**Outward shift of the neighbours, maximum shift of a host atom and density of states near the Fermi level in a set of point defects in crystals that contain germanium**

This table reports calculated outward shift of the neighbours, maximum shift of a host atom and density of states near the Fermi level for 14 point defects in crystals that contain germanium. The calculations were made with PBEsol in GPAW 26.7.0.

```
crystal,crystal structure,defect,mean outward shift of neighbours (Å),max. shift of a host atom (Å),DOS within 0.4 eV of the Fermi level (states/eV per atom)
Si2GeC,P3m1,"C-on-Ge antisite (site 1 of 2), cell of 32 atoms",-0.38,0.955,0.20
Ge,I4_1/amd,"Ge vacancy, +1% biaxial strain in the (001) plane, cell of 31 atoms",-0.37,0.374,0.23
Ge7C,P3m1,"C-on-Ge antisite (site 3 of 7), cell of 32 atoms",-0.31,0.407,0.16
ZrTiGe2,Pmma,"Ti vacancy, cell of 31 atoms",-0.09,0.374,0.57
HfTi3Ge4,Pmmm,"Ti vacancy (next to 8 Ge and 4 Ti), cell of 31 atoms",-0.04,0.090,0.65
SiGe,Iba2,"Ge-on-Si antisite, cell of 32 atoms",0.05,0.069,0.20
WSiGe,I4mm,"Ge-on-W antisite, cell of 27 atoms",0.05,0.070,0.25
Ge3Sn,P6_3mc,"Sn-on-Ge antisite (next to 1 Ge and 3 Sn), cell of 32 atoms",0.11,0.150,0.11
Si2GeSn,P3m1,"Sn-on-Ge antisite, cell of 36 atoms",0.13,0.142,0.08
SnGeSiC,P3m1,"Sn-on-Si antisite, cell of 36 atoms",0.17,0.203,0.11
Si3Ge2C,P3m1,"Si vacancy (next to 1 C), cell of 23 atoms",0.22,0.390,0.24
Ge3C,P6_3mc,"Ge-on-C antisite, cell of 32 atoms",0.27,0.429,0.17
Si3GeC2,P3m1,"Ge-on-C antisite (site 2 of 2), cell of 24 atoms",0.42,0.420,0.21
Si4Ge2SnC3,P3m1,"Sn-on-C antisite (site 2 of 3), cell of 30 atoms",0.47,0.682,0.15
```

The maximum shift of a host atom ranges from 0.069 Å for the Ge-on-Si antisite in SiGe to 0.955 Å for the C-on-Ge antisite in Si2GeC. In this table, the maximum shift of a host atom and the outward shift of the neighbours show no clear relation to each other. Crystals that contain carbon, of which there are 7, average 0.498 Å in maximum shift of a host atom, while the others average 0.181 Å.